Each row of the table is one of 14 crystals of four elements, and the columns give the shear modulus, bulk modulus, maximum zone-centre phonon frequency without LO shift and mean nearest-neighbour distance. These numbers were not measured but calculated, with MACE-MPA-0+D3(BJ) in MACE 0.3.16.

| crystal | shear modulus (GPa) | bulk modulus (GPa) | max. phonon at Γ, no LO shift (cm⁻¹) | mean nearest-neighbour distance (Å) |
|---|---|---|---|---|
| Zr3Hf3Ge2O16 (C2) | 59.8 | 213 | 752 | 1.9496 |
| ZrHfGe2O8 (Cmm2) | 96.1 | 193 | 785 | 1.9418 |
| HfZnAl2N4 (Pm) | 79.6 | 173 | 748 | 1.9199 |
| Lu2ScGaO6 (P-6m2) | 75.0 | 166 | 669 | 2.0348 |
| Cd2GeSnO6 (R3) | 77.2 | 163 | 705 | 1.9925 |
| Lu2GaBiO6 (P-6m2) | 46.2 | 155 | 719 | 2.1008 |
| AlGaB2N4 (P-6m2) | 45.6 | 133 | 1176 | 1.6614 |
| Ca2SiGeN4 (I-4) | 62.4 | 132 | 806 | 1.9366 |
| Sr2InSbO6 (P4/mmm) | 66.8 | 125 | 733 | 2.1583 |
| Mg2ZnCdO4 (Pm) | 32.1 | 112 | 572 | 1.9928 |
| LaNb2AlO8 (C2) | 47.0 | 95 | 787 | 1.9293 |
| InCuSeS (Cc) | 20.3 | 66 | 306 | 2.3684 |
| AlGa2In2Sb5 (R3m) | 21.3 | 50 | 292 | 2.6995 |
| BiSbTe2S (C2/m) | 18.4 | 33 | 231 | 2.9603 |

There is a tendency in the table: where the shear modulus is higher, the bulk modulus is usually higher as well. It is a tendency, not a strict law, so some crystals may not follow it. We can see an exception when we compare Cd2GeSnO6 with Zr3Hf3Ge2O16. Cd2GeSnO6 has the higher shear modulus (77.2 GPa against 59.8 GPa), and yet its bulk modulus of 163 GPa is lower than the 213 GPa of Zr3Hf3Ge2O16. Likewise, Sr2InSbO6 and Lu2GaBiO6 do not fit the tendency. The shear modulus of Sr2InSbO6 (66.8 GPa) is higher than that of Lu2GaBiO6 (46.2 GPa), while the bulk modulus of Sr2InSbO6 (125 GPa) is lower than the bulk modulus of Lu2GaBiO6 (155 GPa). The crystal with the highest shear modulus is ZrHfGe2O8 (96.1 GPa), and the one with the lowest shear modulus is BiSbTe2S (18.4 GPa).